Poisson's ratio and volume per atom of crystals that contain tellurium

The following table gives calculated Poisson's ratio and volume per atom for 8 crystals that contain tellurium. The calculations used PET-OMat-S and were carried out in UPET.

| crystal | Poisson's ratio | volume per atom (Å³) |
|---|---|---|
| Nb5Te2S2 (C2/m) | 0.261 | 19.472 |
| InAuTeSe (R3m) | 0.388 | 32.096 |
| ZnCuAgSiTe4 (I-4) | 0.314 | 28.995 |
| Mg2HgTe3 (I-4m2) | 0.347 | 35.275 |
| Cd3HgTe2Se2 (P3m1) | 0.336 | 33.185 |
| Zn2CdHgTe2Se2 (Pm) | 0.313 | 29.887 |
| AlGaInTe3 (C2/m) | 0.245 | 27.824 |
| TiReSnTe6 (Cm) | 0.246 | 32.087 |

The highest Poisson's ratio in the table belongs to InAuTeSe, and the lowest Poisson's ratio belongs to AlGaInTe3. Sorting by volume per atom and by Poisson's ratio gives broadly similar orders, since crystals with a larger volume per atom tend to have a higher Poisson's ratio. TiReSnTe6 and ZnCuAgSiTe4 go against this tendency. The volume per atom of TiReSnTe6 (32.087 Å³) is larger than that of ZnCuAgSiTe4 (28.995 Å³), yet its Poisson's ratio (0.246) is lower than the Poisson's ratio of ZnCuAgSiTe4 (0.314).